Calculations with PBE in SIESTA provided the maximum atomic spin moment and density of states near the Fermi level of the 11 manganese-doped crystals collected in the following table. Structural relaxation preceded these calculations and was performed with PBEsol.

| crystal | crystal structure | defect | max. spin moment of an atom (μB) | DOS within 0.4 eV of the Fermi level (states/eV per atom) |
|---|---|---|---|---|
| LiInAg2 | Heusler | Mn-doped, cell of 32 atoms | 4.15 | 0.316 |
| BaTi2As2O | P4/mmm | Mn-doped, cell of 24 atoms | 3.02 | 0.552 |
| ScCd3 | P6_3/mmc | Mn-doped, cell of 24 atoms | 3.95 | 0.561 |
| Mg2ZnAuSn2 | R3m | Mn-doped, cell of 24 atoms | 4.14 | 0.281 |
| ZrTiH2 | Pmmm | Mn-doped, cell of 32 atoms | 3.08 | 0.581 |
| Zr2TiN3 | P-3m1 | Mn-doped, cell of 24 atoms | 3.88 | 0.374 |
| ZrNbC2 | R-3m | Mn-doped, cell of 28 atoms | 2.36 | 0.312 |
| Ni4Si3Ge | Pm | Mn-doped, cell of 32 atoms | 0.84 | 0.314 |
| Al7Co | P-1 | Mn-doped, cell of 32 atoms | 2.69 | 0.475 |
| Cu | fcc | Mn-doped, cell of 27 atoms | 3.67 | 0.318 |
| LaAl2Ru2B | P4/mmm | Mn-doped, cell of 24 atoms | 0.84 | 0.474 |

In the present set, the maximum atomic spin moment offers no clear indication of the density of states near the Fermi level.